For 16 elemental crystals, the Fermi velocity and density of states near the Fermi level were calculated in VASP 6.6.1 with PBE+D3(BJ), and the table collects the results.

| crystal | structure | mean Fermi velocity (×10⁵ m/s) | DOS within 0.2 eV of the Fermi level (states/eV per atom) |
|---|---|---|---|
| Bi | hcp | 11.533 | 0.62 |
| Bi | bcc | 13.740 | 0.64 |
| S | R-3m | 14.966 | 0.44 |
| Sn | fcc | 15.028 | 0.53 |
| Sn | bcc | 14.910 | 0.57 |
| S | Pbam | 7.330 | 0.49 |
| Sn | hcp | 12.620 | 0.52 |
| Ag | bcc | 13.781 | 0.28 |
| Ag | fcc | 14.192 | 0.26 |
| Sb | hcp | 11.303 | 0.66 |
| Cd | hcp | 11.655 | 0.30 |
| Mg | hcp | 9.179 | 0.39 |
| Se | Pm-3m | 16.349 | 0.48 |
| Te | C2/m | 8.955 | 0.52 |
| Te | Pm-3m | 16.190 | 0.54 |
| Tl | bcc | 12.458 | 0.46 |

In this set, the density of states near the Fermi level did not follow the Fermi velocity in any recognisable pattern.